# Maximum atomic spin moment and maximum gap near the Fermi level of point defects in crystals that contain oxygen

The following table holds calculated values. It gives the maximum atomic spin moment and maximum gap near the Fermi level for 12 point defects in crystals that contain oxygen. The calculations used r2SCAN+D3(BJ) in the unnamed code. The geometries come from an earlier relaxation with r2SCAN, a separate method.

| crystal | crystal structure | defect | max. spin moment of an atom (μB) | max. gap near the Fermi level (eV) |
|---|---|---|---|---|
| CO2 | P3_121 | Al-doped, cell of 54 atoms | 0.09 | 6.90 |
| Y2Si2O7 | P2_1/m | Ba-doped, cell of 44 atoms | 0.34 | 5.11 |
| YScSi2O7 | C2 | Ga-doped, cell of 33 atoms | 0.61 | 4.78 |
| HfO2 | P2_1/c | Cd-doped, cell of 24 atoms | 0.48 | 4.30 |
| CsBe2BO3F2 | R32 | N-doped, cell of 36 atoms | 0.43 | 3.73 |
| Ge2SnO6 | C2/c | Bi-doped, cell of 36 atoms | 0.18 | 2.01 |
| Li3BiO4 | P2/c | 6.25% F | 0.25 | 1.87 |
| Hf2TiVO8 | Cm | V-on-Hf antisite (site 2 of 2), cell of 36 atoms | 0.80 | 1.63 |
| ZrHfSi2O8 | Cm | 12.5% V | 0.71 | 1.48 |
| LuVO4 | I4_1/amd | V vacancy, cell of 35 atoms | 1.09 | 1.48 |
| Ba2LaRuO6 | P-1 | S-doped, cell of 40 atoms | 1.79 | 0.92 |
| MgZn5O6 | Cm | Cu-doped, cell of 36 atoms | 0.66 | 0.51 |

Among these crystals, the maximum gap near the Fermi level is largest for Al-doped CO2 (6.90 eV). It is smallest for Cu-doped MgZn5O6 (0.51 eV). In most cases, the crystal with the larger maximum atomic spin moment has the smaller maximum gap near the Fermi level.

Ga-doped YScSi2O7 and Li3BiO4 with 6.25% F form an exception. Ga-doped YScSi2O7 has the larger maximum atomic spin moment of the two, with 0.61 μB against 0.25 μB. Its maximum gap near the Fermi level, however, is larger, with 4.78 eV against 1.87 eV. Another counterexample involves the V vacancy in LuVO4 and Cu-doped MgZn5O6. Of the two, the V vacancy in LuVO4 has the larger maximum atomic spin moment: 1.09 μB, while Cu-doped MgZn5O6 has 0.66 μB. Still, the V vacancy in LuVO4 has a maximum gap near the Fermi level of 1.48 eV, which is larger than the 0.51 eV of Cu-doped MgZn5O6.